Calculated mean nearest-neighbour distance and formation energy of crystals of four elements

I ran PBE calculations in CP2K for 14 crystals of four elements, and the table below gives the mean nearest-neighbour distance and formation energy that came out of them. The mean atomic mass follows from the formula of each crystal and is not one of the calculated results.

| crystal | mean nearest-neighbour distance (Å) | formation energy (eV/atom) | mean atomic mass (u) |
|---|---|---|---|
| Y2GaInO6 (P-6m2) | 2.0894 | −2.602 | 46 |
| Ta2NbWO8 (P-1) | 2.0070 | −2.415 | 64 |
| CsRbHfCl6 (F-43m) | 2.7468 | −2.080 | 68 |
| Li2NbBiO6 (Amm2) | 1.9473 | −1.637 | 41 |
| Y2ScAlN4 (I4/mmm) | 2.2820 | −1.435 | 38 |
| InCo2CuO4 (C2/m) | 1.9787 | −0.856 | 45 |
| Cd2PbSe2S (P-3m1) | 2.8774 | −0.522 | 104 |
| Al8CoNiIr2 (C222) | 2.5186 | −0.499 | 60 |
| PtRuSiGe (Pmc2_1) | 2.4504 | −0.487 | 99 |
| HfCoPt2Si4 (Pm) | 2.3880 | −0.473 | 92 |
| ZrHfSiC (P4/mmm) | 2.5239 | −0.454 | 77 |
| AlGaIn2N4 (Cm) | 1.9969 | −0.372 | 48 |
| AlGaInSb3 (P3m1) | 2.7313 | −0.135 | 96 |
| CrMoC2S2 (P2/m) | 2.0575 | 0.497 | 39 |

The mean nearest-neighbour distance ranges from 1.9473 Å for Li2NbBiO6 up to 2.8774 Å for Cd2PbSe2S. The mean atomic mass follows the mean nearest-neighbour distance fairly well, in the sense that crystals whose mean nearest-neighbour distance is larger mostly have a higher mean atomic mass too. Not every pair fits, though. CsRbHfCl6 has a mean nearest-neighbour distance of 2.7468 Å and PtRuSiGe one of 2.4504 Å, so CsRbHfCl6 is the one with the larger mean nearest-neighbour distance, and still its mean atomic mass of 68 u is lower than the 99 u of PtRuSiGe. A further case is Y2ScAlN4 set against AlGaIn2N4. Even though the mean nearest-neighbour distance of Y2ScAlN4 (2.2820 Å) is larger than that of AlGaIn2N4 (1.9969 Å), its mean atomic mass is lower, at 38 u compared with 48 u for AlGaIn2N4.